The table below lists the minimum direct gap and mean nearest-neighbour distance of 11 crystals that contain germanium, as calculated with SCAN in GPAW 26.7.0. Unlike the other columns, the mean atomic mass is not calculated but obtained from the formula of each crystal.

```
crystal   structure  minimum direct gap (eV)  mean nearest-neighbour distance (Å)  mean atomic mass (u)
Si7Ge         P-43m                      0.6                               2.3603                  33.7
BeGeP2        I-42d                      1.5                               2.2116                  35.9
Si3Ge          Fmm2                      0.6                               2.3597                  39.2
Si3Ge         P-4m2                      0.9                               2.3674                  39.2
Si3Ge           R3m                      1.5                               2.3629                  39.2
SiGe           Imm2                      1.3                               2.3730                  50.4
SiGe           Pmma                      0.8                               2.3834                  50.4
SiGe          P-3m1                      0.3                               2.3937                  50.4
SiGe3          P3m1                      0.2                               2.4173                  61.5
Ru4SiGe3         R3                      0.3                               2.4148                  81.3
Ba4GeBr4      P-43m                      0.3                               3.2410                 104.6
```

The mean nearest-neighbour distance ranges from 2.2116 Å for BeGeP2 to 3.2410 Å for Ba4GeBr4. A higher mean atomic mass is generally accompanied by a larger mean nearest-neighbour distance in this table. One exception is BeGeP2. Its mean atomic mass of 35.9 u exceeds the 33.7 u of Si7Ge, while its mean nearest-neighbour distance, at 2.2116 Å, is smaller than that of Si7Ge, at 2.3603 Å.